The volume per atom and band gap of 10 crystals that contain selenium were calculated with LDA by means of CP2K 2026.2. The values are reported in the table below.

| crystal | structure | volume per atom (Å³) | band gap (eV) |
|---|---|---|---|
| Mo2Te3Se | Pm | 23.6 | 0.00 |
| Sc4Te3Se3 | Cm | 22.9 | 0.00 |
| Ni3Se2 | R32 | 14.1 | 0.00 |
| ZrSeS | R3m | 22.1 | 0.00 |
| ZnPbSe2 | Cm | 26.2 | 0.33 |
| Cd4Se3S | P-43m | 26.7 | 0.47 |
| SnSeS | P-3m1 | 23.0 | 0.48 |
| ZnCd3Se4 | Pm | 26.0 | 0.50 |
| MgPbTeSe | P3m1 | 33.3 | 0.71 |
| Mg2TeSe | R3m | 29.3 | 1.48 |

A tendency is seen for the band gap to increase with the volume per atom: crystals with a larger volume per atom mostly show a larger band gap. Comparison of ZnPbSe2 with SnSeS shows a departure from this pattern. The volume per atom of ZnPbSe2 is larger (26.2 Å³ compared with 23.0 Å³), whereas its band gap is smaller (0.33 eV compared with 0.48 eV).